Results for crystals of two elements: Debye temperature and minimum optical phonon frequency

Listed here are Debye temperature and minimum optical phonon frequency for 9 crystals of two elements. They were obtained from calculations with MACE at the MACE-MPA-0 level.

| crystal | structure | elastic Debye temperature (K) | min. optical phonon at Γ (cm⁻¹) |
|---|---|---|---|
| FeAu4 | R-3m | 137.1 | 28.9 |
| Cu3Ag | Cu3Au type | 301.6 | 117.3 |
| Al3Pt | Cu3Au type | 251.0 | 84.2 |
| TiAl3 | Cu3Au type | 582.3 | 230.3 |
| TaW3 | P4_2/mmc | 281.6 | 65.3 |
| Fe3Pt5 | Pm | 286.8 | 47.1 |
| Ta3Te4 | P6_3/m | 209.2 | 39.6 |
| In3Rh2 | P-3m1 | 269.5 | 93.8 |
| Al2Ni | antifluorite | 475.6 | 242.6 |

A higher minimum optical phonon frequency mostly goes with a higher Debye temperature in this set. Al3Pt and Fe3Pt5 do not follow this tendency. Al3Pt has the higher minimum optical phonon frequency (84.2 cm⁻¹ against 47.1 cm⁻¹), but its Debye temperature (251.0 K) is lower than that of Fe3Pt5 (286.8 K). The mean minimum optical phonon frequency is 185.7 cm⁻¹ over the 3 crystals that contain aluminium and 65.3 cm⁻¹ over all other entries. The highest minimum optical phonon frequency in the table belongs to Al2Ni (242.6 cm⁻¹), the lowest to FeAu4 (28.9 cm⁻¹).